### Electron affinity and band gap for a set of films that contain oxygen

The table below lists the electron affinity and band gap of 9 films that contain oxygen, calculated with rSCAN in VASP. Before these calculations, the structures were relaxed with PBE.

```
crystal        crystal structure                     film  electron affinity (eV)  band gap (eV)
Y2O3(010)                   Pbcn                    5.8 Å                   2.537           3.15
ZrHfSeO3(010)                  –  10 Å, Se at the surface                   4.628           2.20
ZrO2(001)                 P2_1/c                    5.3 Å                   3.100           4.33
TiSiO4(010)                 Cmmm                   12.7 Å                   6.680           1.42
HfO2(010)                 Pca2_1                    5.1 Å                   3.706           3.90
MgO(10-10)              P6_3/mmc                   18.3 Å                   1.942           3.63
SrSnO3(001)                 Pnma                   11.6 Å                   4.614           1.63
SiGeO4(100)                 Cmmm                    9.2 Å                   5.332           2.93
BaWO4(001)                I4_1/a                   12.9 Å                   2.496           4.81
```

Among these crystals, BaWO4(001) has the largest band gap, at 4.81 eV, and TiSiO4(010) the smallest, at 1.42 eV. Taken as a whole, the table shows a tendency for the band gap to be smaller in crystals whose electron affinity is larger. Not every pair follows the pattern. For ZrO2(001) and MgO(10-10), the electron affinities are 3.100 eV and 1.942 eV, so ZrO2(001) has the larger electron affinity, yet the band gaps are 4.33 eV and 3.63 eV, and the band gap of ZrO2(001) is the larger one. A similar electron affinity does not mean a similar band gap here: Y2O3(010) and BaWO4(001) have electron affinities of 2.537 eV and 2.496 eV, but band gaps of 3.15 eV and 4.81 eV.